**Computed band gaps for a set of crystals of space group Pm**

The band gaps given below for 18 crystals of space group Pm were obtained from HSE06@PBE calculations performed with GPAW. The structures employed here were taken from earlier relaxations performed with PBE. We note that the mean atomic mass follows from the composition and was not computed.

```
crystal	mean atomic mass (u)	band gap (eV)
Lu2SiGeO7	51.15	5.84
ZrHfSiGeO8	41.54	5.59
LaLu2YO6	67.38	5.31
Cd2SeSO8	38.65	4.03
TaNbO5	50.55	3.60
KNaTe2H2	53.22	2.91
Ca2ZnCdO4	40.24	2.88
Ta3SbO10	58.90	2.63
Zn7HgS8	57.17	2.42
Mg2ZnCdSe4	67.79	2.38
Al2AsP	39.96	2.01
SiGe2Sn3N8	45.82	2.00
Zn7HgSe4S4	68.90	1.99
Zn8Te3Se2S3	72.50	1.71
MgZnCd8Se10	88.93	1.42
ZnCdSn2O4	59.90	1.28
Cs7K5In2As6	90.25	1.05
Cd3HgTe4	131.03	0.87
```

As a rule, though not in every case, the band gap is smaller for crystals whose mean atomic mass is higher. The trend does not hold for LaLu2YO6 and Al2AsP. The mean atomic mass is higher for LaLu2YO6 (67.38 u) than for Al2AsP (39.96 u), but the band gap of LaLu2YO6, 5.31 eV, is larger than the 2.01 eV of Al2AsP.